We ran PBE calculations in VASP for 12 crystals of space group Imm2. The table shows the resulting effective electron mass and minimum direct gap. The mean atomic mass is not a calculated result. It follows from the formula. Some of these crystals are known only on paper. These calculations do not tell us which ones can be made.

\begin{tabular}{lrrr}
\hline
crystal & mean atomic mass (u) & electron mass (mₑ) & minimum direct gap (eV) \\
\hline
Al5Sb2As2P & 55.92 & 0.355 & 0.6 \\
Na2Sb2SeO3 & 52.06 & 0.773 & 1.3 \\
Zn3TeSe2 & 80.28 & 0.082 & 0.9 \\
AlGaBP3 & 33.41 & 0.357 & 0.8 \\
Ga3As2P & 65.00 & 0.039 & 0.6 \\
B5P3N2 & 17.50 & 0.339 & 0.7 \\
LuGaO3 & 58.54 & 0.299 & 3.0 \\
MgCd3HgTe5 & 120.01 & 0.054 & 0.5 \\
Hf3Ti3N8 & 56.51 & 0.398 & 0.9 \\
Zn5TeSe3S & 72.35 & 0.096 & 1.0 \\
Al2Ga3As3P2 & 54.98 & 0.089 & 1.2 \\
Al5Sb2As3 & 60.32 & 0.350 & 0.8 \\
\hline
\end{tabular}

The effective electron mass spans from 0.039 mₑ for Ga3As2P to 0.773 mₑ for Na2Sb2SeO3. Crystals with a larger effective electron mass tend to have a lower mean atomic mass. The trend is not strict. For Hf3Ti3N8 the effective electron mass is 0.398 mₑ, for B5P3N2 it is 0.339 mₑ. So Hf3Ti3N8 has the larger effective electron mass. But the mean atomic mass of Hf3Ti3N8 (56.51 u) is higher than that of B5P3N2 (17.50 u).